The table lists the density of states near the Fermi level, change in volume per atom and distance to the site's neighbours of 10 point defects in crystals that contain zinc, calculated with PBEsol in Quantum ESPRESSO 7.5.

\begin{tabular}{lrrrrr}
\hline
crystal & crystal structure & defect & DOS within 0.4 eV of the Fermi level (states/eV per atom) & change in volume (\%) & mean distance to neighbours (Å) \\
\hline
ZnCu & R-3m & Al-doped, cell of 32 atoms & 0.27 & 0.3 & 2.60 \\
Zn3Ag3Sn2 & Pm & 16.7\% Al, −0.5\% biaxial strain in the (010) plane & 0.30 & 1.0 & 2.85 \\
ZnAl6Pd & Pmmm & 25\% Au & 0.34 & 0.8 & 2.77 \\
ZnCuSe2 & R3m & 25\% P & 0.52 & -3.9 & 2.30 \\
MnZn & CsCl type & 25\% Ni & 0.59 & -2.3 & 2.52 \\
TiZnPd2 & P4/mmm & 25\% Mn & 0.68 & -0.9 & 2.72 \\
TiZnNiCu & P4mm & 25\% Fe & 0.73 & -0.5 & 2.70 \\
LaZn & CsCl type & In-doped, cell of 32 atoms & 0.92 & 1.2 & 3.30 \\
ZrZn2 & cubic Laves & Y-doped, cell of 24 atoms & 0.94 & 1.7 & 3.10 \\
HfZn2 & cubic Laves & 25\% Cu & 0.98 & -2.3 & 2.52 \\
\hline
\end{tabular}

The distance to the site's neighbours ranges from 2.30 Å for ZnCuSe2 with 25% P to 3.30 Å for In-doped LaZn. The distance to the site's neighbours is mostly larger where the change in volume per atom is larger, though not in every case. The tendency does not hold for Al-doped ZnCu and TiZnPd2 with 25% Mn. Although Al-doped ZnCu has the larger change in volume per atom, 0.3 % compared with -0.9 %, its distance to the site's neighbours of 2.60 Å is smaller than the 2.72 Å of TiZnPd2 with 25% Mn. The 3 crystals that contain copper have a mean distance to the site's neighbours of 2.53 Å, the others one of 2.83 Å.